The table lists the formation energy and mean nearest-neighbour distance of 9 crystals that contain magnesium, calculated with SevenNet-0 in SevenNet.

| crystal | structure | formation energy (eV/atom) | mean nearest-neighbour distance (Å) |
|---|---|---|---|
| Mg2ScNbO6 | Pmm2 | -2.63 | 1.93 |
| NaLiMgGeO4 | Cm | -2.05 | 2.01 |
| MgZnO2 | P-6m2 | -2.05 | 2.03 |
| MgZn4O5 | R3m | -1.70 | 2.00 |
| MgZnSe2 | R3m | -0.98 | 2.51 |
| MgZn3S4 | Pm-3m | -0.73 | 2.57 |
| Mg3N2 | P6_3/mmc | -0.71 | 2.09 |
| Mg4As2S | P3m1 | -0.63 | 2.48 |
| Li2Mg3Au | P-3m1 | -0.32 | 2.85 |

The formation energy of Li2Mg3Au, -0.32 eV/atom, is the highest formation energy in the set. At the other end lies Mg2ScNbO6, with -2.63 eV/atom. A higher formation energy generally goes with a larger mean nearest-neighbour distance in this set. Comparing Mg3N2 with MgZnSe2 gives a counterexample. The formation energy of Mg3N2 (-0.71 eV/atom) exceeds that of MgZnSe2 (-0.98 eV/atom), while the mean nearest-neighbour distance of Mg3N2 (2.09 Å) is smaller than that of MgZnSe2 (2.51 Å). The mean formation energy is -2.11 eV/atom among the 4 crystals that contain oxygen and -0.67 eV/atom among the remainder.